Crystals that contain zinc and their calculated band gap, mean nearest-neighbour distance and formation energy

The table below lists the band gap, mean nearest-neighbour distance and formation energy of 10 crystals that contain zinc, which we calculate with PBE+D3(BJ) in VASP 6.6.1.

| crystal | band gap (eV) | mean nearest-neighbour distance (Å) | formation energy (eV/atom) |
|---|---|---|---|
| ZnPO3 (R3) | 1.89 | 1.653 | -1.5258 |
| MgZn2Si3N6 (Cm) | 1.00 | 1.779 | -0.7055 |
| MgZnSnO4 (Pmc2_1) | 1.82 | 1.973 | -1.9402 |
| ZnSiPbS4 (R3m) | 0.00 | 2.414 | -0.4372 |
| ZnIn2Ag2S5 (P3m1) | 0.00 | 2.416 | -0.3331 |
| ZnSnS3 (R3c) | 0.49 | 2.444 | -0.5299 |
| ZnSnS3 (P3m1) | 0.33 | 2.446 | -0.5360 |
| Zn2Si2Te3Se3 (Cm) | 0.00 | 2.461 | -0.1281 |
| ZnHg2Se3 (C2) | 0.71 | 2.510 | -0.2832 |
| ZnSnPbS4 (R3m) | 0.00 | 2.526 | -0.4773 |

Averaged over the 5 crystals that contain sulfur, the band gap is 0.16 eV, compared with 1.08 eV for the rest. Crystals with a higher formation energy tend to have a smaller band gap, though the relation is not strict. An exception is ZnHg2Se3: its formation energy of -0.2832 eV/atom is higher than that of ZnSnPbS4 (-0.4773 eV/atom), while its band gap of 0.71 eV is larger than that of ZnSnPbS4 (0.00 eV).